Calculated band gap, density and formation energy are given for 10 crystals that contain bromine, using PBEsol+D3(BJ) as implemented in GPAW 26.7.0.

```
crystal,band gap (eV),density (g/cm³),formation energy (eV/atom)
Cs2BrCl (R-3m),4.652,3.819,-2.1013
K4IBrCl2 (P2/m),4.088,2.798,-2.0084
Na2BrCl (R-3m),4.348,2.967,-1.8925
CsBa2PBr2 (P-6m2),1.123,4.495,-1.7348
Ba2LiBrO6 (Fm-3m),0.484,5.987,-1.6205
Ba2NaBrO6 (Fm-3m),0.752,5.883,-1.5973
KBa2BrO6 (Fm-3m),1.531,5.583,-1.5477
Al2Se2BrCl (Pmm2),1.061,4.254,-1.1074
Mg2PBr (R3m),0.375,2.574,-0.7733
SrPbAsBr (Pmm2),0.250,4.637,-0.7650
```

The data show a tendency for formation energy to be lower where band gap is larger. Compared with Ba2LiBrO6, KBa2BrO6 has a larger band gap (1.531 eV versus 0.484 eV) and yet a higher formation energy (-1.5477 eV/atom versus -1.6205 eV/atom). Crystals that contain chlorine (4 in total) have a mean band gap of 3.537 eV, against 0.752 eV for the others.